**Table of density and mean nearest-neighbour distance for crystals that contain indium**

I calculated the density and mean nearest-neighbour distance of 18 crystals that contain indium with r2SCAN, using VASP 6.6.1, and collect the results in the table below. The mean atomic mass column requires no calculation, as it is determined by the formula of each crystal.

```
crystal       structure  density (g/cm³)  mean atomic mass (u)  mean nearest-neighbour distance (Å)
Mg5In               R32            2.926                    39                               3.1442
K2InAgBr6         Fm-3m            3.957                    78                               2.9303
Cs2KInI6          Fm-3m            4.018                   118                               3.2601
In2CdSe2S2           C2            4.817                    81                               2.5281
Al2Ga3InAs6          Pm            4.835                    69                               2.4638
Al3GaIn2Sb6          Cm            4.926                    93                               2.6913
Al3InAg4Se8          C2            5.145                    79                               2.4716
AlInHgTe2S2          C2            5.273                    95                               2.4569
In3P2N            I-4m2            5.307                    70                               2.3882
AlIn2As2N         I-4m2            5.341                    70                               2.3449
AlIn2N3            Imm2            6.046                    50                               1.9810
LiIn3        Cu3Au type            6.405                    88                               3.1817
In3BN4               Pm            6.570                    51                               1.8636
La2In          P6_3/mmc            6.614                   131                               3.3637
GaInO3              R32            6.884                    47                               2.0306
GaInO3              R3c            6.982                    47                               1.9804
AlIn5N6            P2/m            7.922                    57                               2.2372
In2AuSn           P-6m2            9.142                   136                               2.9444
```

On the whole, the mean nearest-neighbour distance rises with the mean atomic mass: where the mean atomic mass is higher, the mean nearest-neighbour distance is mostly larger too. This does not hold for In3P2N and Mg5In. Although In3P2N has the higher mean atomic mass (70 u against 39 u), its mean nearest-neighbour distance (2.3882 Å) is smaller than that of Mg5In (3.1442 Å). At 3.3637 Å, the mean nearest-neighbour distance of La2In is the largest in the table. The smallest mean nearest-neighbour distance, 1.8636 Å, belongs to In3BN4.